Using GPAW at the PBE level, we calculated the formation energy and net spin moment per atom of 11 crystals that contain nickel. The table summarizes the results. The mean atomic mass is not a calculated result but follows from the chemical formula.

```
crystal,structure,formation energy (eV/atom),net moment per atom (μB),mean atomic mass (u)
CeFeNiSi,Cmcm,-0.55,0.077,70.69
HfTa2NiO8,P2,-2.61,0.167,60.59
Ti2ZnNiO6,R3,-2.21,0.200,31.58
Ti2CoNiO6,R3,-2.05,0.500,30.94
MnNiP,P-62m,-0.54,0.774,48.20
InCo2Ni,I4/mmm,0.14,0.820,72.84
CoNi2Pt,Pmmm,-0.03,0.879,92.85
MnFeNi6,P4/mmm,-0.11,1.233,57.87
MnFe4Ni3Pt2,P4mm,-0.09,1.726,84.46
Fe3CoNi2,C2/m,-0.03,1.761,57.31
Mn2FeNi,P4/mmm,0.06,1.887,56.10
```

A larger net spin moment per atom mostly goes with a higher formation energy. Compared with InCo2Ni, MnFe4Ni3Pt2 has a larger net spin moment per atom, 1.726 μB against 0.820 μB, and nevertheless a lower formation energy, -0.09 eV/atom against 0.14 eV/atom. InCo2Ni has the highest formation energy in the table at 0.14 eV/atom, while HfTa2NiO8 has the lowest at -2.61 eV/atom.